Density of states near the Fermi level and density in a set of crystals that contain iron

The table gives calculated density of states near the Fermi level and density for 10 crystals that contain iron. The calculations were done in Quantum ESPRESSO 7.5 at the PBE level.

| crystal | structure | DOS within 0.2 eV of the Fermi level (states/eV per atom) | density (g/cm³) |
|---|---|---|---|
| AlFe | CsCl type | 1.13 | 5.798 |
| FePdAs | P-62m | 1.07 | 8.578 |
| Fe3Ni2 | C2/m | 1.02 | 8.252 |
| FeAgPd6 | P4/mmm | 0.97 | 10.868 |
| FeNi2 | Cmmm | 0.83 | 8.563 |
| Fe2Ni3Pt3 | P-4m2 | 0.82 | 13.758 |
| MnFe3Co2 | Cmmm | 0.76 | 8.208 |
| Fe3CoB2 | Fmm2 | 0.75 | 7.709 |
| TiFePdSi2 | I-4m2 | 0.67 | 6.201 |
| BiFeO3 | R3m | 0.53 | 7.805 |

We looked for a link between the density of states near the Fermi level and the density, but in this table there is no clear one. Looking at the density of states near the Fermi level, the two ends are AlFe (1.13 states/eV per atom) and BiFeO3 (0.53 states/eV per atom).